Table of elastic constant C13, volume per atom and density for crystals that contain palladium

We consider 6 crystals that contain palladium. Their elastic constant C13, volume per atom and density were computed in SIESTA at the PBE level and are listed below.

```
crystal	structure	C13 (GPa)	volume per atom (Å³)	density (g/cm³)
PdPt4	R-3m	182	15.5	18.99
PdO	P4_2/mmc	145	13.0	7.85
PdPtBiSb	P3m1	90	22.7	11.57
CaPd5	P6/mmm	80	18.4	8.61
YPd3Ge	P4mm	79	18.8	8.51
Li2PdH4	I4/mmm	4	9.6	3.08
```

On the whole, the density is higher where the elastic constant C13 is higher. This is a tendency, not a law. Not every pair follows this. PdO has an elastic constant C13 of 145 GPa, and CaPd5 one of 80 GPa. The density of PdO is lower, however, at 7.85 g/cm³ compared with 8.61 g/cm³. At the top of the range lies PdPt4, with an elastic constant C13 of 182 GPa. At the bottom lies Li2PdH4, with 4 GPa.